Calculations with PBE+D3(BJ), performed in the unnamed plane-wave code, provide the formation energy and mean nearest-neighbour distance of the 10 crystals that contain molybdenum gathered in the following table.

```
crystal,structure,formation energy (eV/atom),mean nearest-neighbour distance (Å)
W3MoS6O2,Cm,-1.15,2.23
TaMoTe2S2,P-6m2,-0.72,2.60
MoS2,P6_3/mmc,-1.02,2.40
TaMo2SnS8,P-6m2,-0.79,2.47
Mo2Se3S,P-3m1,-0.76,2.49
ReMo4S10,Cm,-0.89,2.40
TaMo2SnSe3S5,P3m1,-0.67,2.50
TaMo3Se2S6,Imm2,-0.98,2.43
WMoTe2S2,P-6m2,-0.54,2.57
TaMo3S8,P-6m2,-1.05,2.42
```

- Of all entries, WMoTe2S2 shows the highest formation energy and W3MoS6O2 the lowest.
- In most cases, a crystal with a higher formation energy than another also has a larger mean nearest-neighbour distance.
- An example of an exception is provided by ReMo4S10 and TaMo3S8. The formation energy is higher for ReMo4S10 (-0.89 eV/atom) than for TaMo3S8 (-1.05 eV/atom), but the mean nearest-neighbour distance is smaller for ReMo4S10, at 2.40 Å against 2.42 Å.